### Calculated surface energy, density of states near the Fermi level and band gap for films that contain gallium

For 12 films that contain gallium, the surface energy, density of states near the Fermi level and band gap given here come from PBE calculations run in VASP.

```
crystal        crystal structure    film  surface energy (J/m²)  DOS within 0.2 eV of the Fermi level (states/eV per atom)  band gap (eV)
V3Ga(010)                   Cmmm   6.2 Å                    1.8                                                      1.221           0.00
CaGa2(11-20)              P6/mmm   6.5 Å                    1.0                                                      1.036           0.00
GaCo(110)              CsCl type   8.2 Å                    1.4                                                      0.806           0.00
BaZn2Ga2(100)             P4/nmm   4.5 Å                    0.7                                                      0.604           0.00
SrGa2In2(010)               Imm2   7.3 Å                    0.5                                                      0.578           0.00
TaNbGa6(010)                C2/m   7.7 Å                    1.4                                                      0.541           0.00
GaIn2Te3(100)               Immm   8.7 Å                    0.3                                                      0.462           0.00
LuGa3(111)            Cu3Au type  12.2 Å                    0.9                                                      0.405           0.00
Al3Ga(010)                  C2/m  11.7 Å                    0.8                                                      0.404           0.00
Ga3Ge2(10-11)               R-3m  10.5 Å                    0.3                                                      0.402           0.00
GaW4S8(001)                F-43m   9.8 Å                    0.4                                                      0.358           0.00
GaSb(100)                  I-4m2  11.1 Å                    0.2                                                      0.346           0.00
```

The surface energy tends to follow the density of states near the Fermi level: a higher density of states near the Fermi level usually comes with a higher surface energy. Compare SrGa2In2(010) with LuGa3(111): the density of states near the Fermi level is 0.578 states/eV per atom against 0.405 states/eV per atom, while the surface energy is 0.5 J/m² against 0.9 J/m², so the surface energy of SrGa2In2(010) is lower despite its higher density of states near the Fermi level. Another counterexample comes from BaZn2Ga2(100), whose density of states near the Fermi level (0.604 states/eV per atom) is higher than that of TaNbGa6(010) (0.541 states/eV per atom). Its surface energy, however, is lower, at 0.7 J/m² versus 1.4 J/m² for TaNbGa6(010). Among these crystals, the highest surface energy belongs to V3Ga(010) and the lowest surface energy to GaSb(100).